# Calculated density, band gap and density of states near the Fermi level for crystals that contain aluminium

For 9 crystals that contain aluminium, I calculated the density, band gap and density of states near the Fermi level with r2SCAN in VASP, and the results are in the table below. As for the mean atomic mass, that is taken from the formula rather than calculated.

```
crystal,structure,density (g/cm³),mean atomic mass (u),band gap (eV),DOS within 0.2 eV of the Fermi level (states/eV per atom)
Ti2Al3Cu,Cm,4.405,40,0.00,0.7
TiAl2,fluorite,2.850,34,0.00,0.6
AlSb,Cmcm,4.950,74,0.00,0.4
CaAl6,Pm-3m,1.469,29,0.00,0.1
Ta5AlSiC3,R3m,12.332,100,0.00,0.3
Al3Pt5,Cmmm,15.058,132,0.00,0.3
Al5CoCu,Cm,4.324,37,0.00,0.3
TmAl3,Cu3Au type,5.607,62,0.00,1.7
ZrAl,P4/mmm,5.112,59,0.00,0.7
```

Crystals with a higher mean atomic mass mostly have a higher density as well, though not in every case. AlSb doesn't follow this. Its mean atomic mass is higher than that of TmAl3 (74 u against 62 u), yet its density, 4.950 g/cm³, is lower than the 5.607 g/cm³ of TmAl3. It may look odd that AlSb is less dense than TmAl3 when its atoms are heavier. They just take up more room, 24.95 Å³ per atom against 18.50 Å³, and density is mass divided by that volume. Of all the crystals here, Al3Pt5 has the highest density (15.058 g/cm³) and CaAl6 the lowest (1.469 g/cm³).